Ionisation energy and mean nearest-neighbour distance of sheets that contain sulfur

I ran PBE calculations in GPAW 26.7.0 on 16 sheets that contain sulfur to get their ionisation energy and mean nearest-neighbour distance. The table gives the results.

| crystal | ionisation energy (eV) | mean nearest-neighbour distance (Å) |
|---|---|---|
| Y2S3 | 7.137 | 2.68 |
| SnS2 | 6.819 | 2.59 |
| HfSn2S6 | 6.656 | 2.57 |
| ZrHf3S8 | 6.430 | 2.56 |
| Sn3Se4S2 | 6.147 | 2.67 |
| ZrHfSeS3 | 6.142 | 2.58 |
| HfPtS4 | 6.137 | 2.46 |
| HfS3 | 5.992 | 2.35 |
| Ga3SeS2 | 5.949 | 2.39 |
| NbMoS4 | 5.919 | 2.44 |
| HfSeS | 5.810 | 2.60 |
| TaVGeS6 | 5.741 | 2.41 |
| Ga3TeS2 | 5.670 | 2.43 |
| VReS4 | 5.650 | 2.36 |
| As4Se5S | 5.552 | 2.39 |
| NiSbS3 | 4.918 | 2.36 |

The highest ionisation energy here belongs to Y2S3, at 7.137 eV. At the other end is NiSbS3, with 4.918 eV. There is a tendency for the ionisation energy to be higher in crystals whose mean nearest-neighbour distance is larger, but it does not hold for every pair.

Compare Ga3TeS2 with HfS3: the first has the larger mean nearest-neighbour distance (2.43 Å against 2.35 Å) and still the lower ionisation energy (5.670 eV against 5.992 eV). Another case that does not fit is HfSeS compared with ZrHf3S8. The mean nearest-neighbour distance of HfSeS is larger (2.60 Å for HfSeS, 2.56 Å for ZrHf3S8), while its ionisation energy is lower (5.810 eV for HfSeS, 6.430 eV for ZrHf3S8). For the 3 entries that contain tin, the mean ionisation energy comes to 6.541 eV, compared with 5.927 eV for all others.